### A table of density, mean nearest-neighbour distance and band gap for crystals that contain scandium

We calculated the density, mean nearest-neighbour distance and band gap of 12 crystals that contain scandium with r2SCAN in VASP 6.6.1 and list the results below. The mean atomic mass requires no calculation, since the formula alone fixes it.

\begin{tabular}{lrrrr}
\hline
crystal & density (g/cm³) & mean atomic mass (u) & mean nearest-neighbour distance (Å) & band gap (eV) \\
\hline
ScB3N4 (Cm) & 3.22 & 17 & 1.5505 & 1.1 \\
ScTaNbAlO8 (Cm) & 5.13 & 39 & 1.8998 & 3.8 \\
ScAl6Ga4InN12 (P1) & 4.65 & 32 & 1.9109 & 3.2 \\
LaSc2AlO6 (Pmn2\_1) & 4.86 & 35 & 1.9509 & 4.1 \\
ScAlO3 (cubic perovskite) & 4.23 & 24 & 1.9547 & 1.8 \\
YSc2Al3N6 (P2/m) & 4.34 & 29 & 2.0478 & 1.2 \\
Sc3InO6 (Cm) & 4.62 & 35 & 2.0500 & 4.2 \\
LuSc3N4 (P-43m) & 5.03 & 46 & 2.1320 & 2.7 \\
Sc5AlN6 (P2/m) & 4.24 & 28 & 2.1971 & 0.5 \\
Sc3GaN4 (Cmmm) & 4.91 & 33 & 2.1982 & 0.9 \\
YSc5N6 (Pmmm) & 4.58 & 33 & 2.2602 & 0.4 \\
LaLu2ScS6 (Pmn2\_1) & 5.27 & 73 & 2.6406 & 2.3 \\
\hline
\end{tabular}

The density ranges from 3.22 g/cm³ for ScB3N4 to 5.27 g/cm³ for LaLu2ScS6. Crystals with a higher density tend to have a higher mean atomic mass as well. Compared with Sc3InO6, Sc3GaN4 has a higher density (4.91 g/cm³ against 4.62 g/cm³) but a lower mean atomic mass (33 u against 35 u), contrary to the trend. Although the atoms of Sc3InO6 are heavier than those of Sc3GaN4, Sc3InO6 is the less dense crystal. Density is mean atomic mass over volume per atom, and the volume per atom of Sc3InO6, 12.43 Å³, exceeds that of Sc3GaN4, 11.01 Å³, enough to outweigh the greater mass. Whether every crystal listed here can actually be made is not settled by such calculations, and some are known only on paper.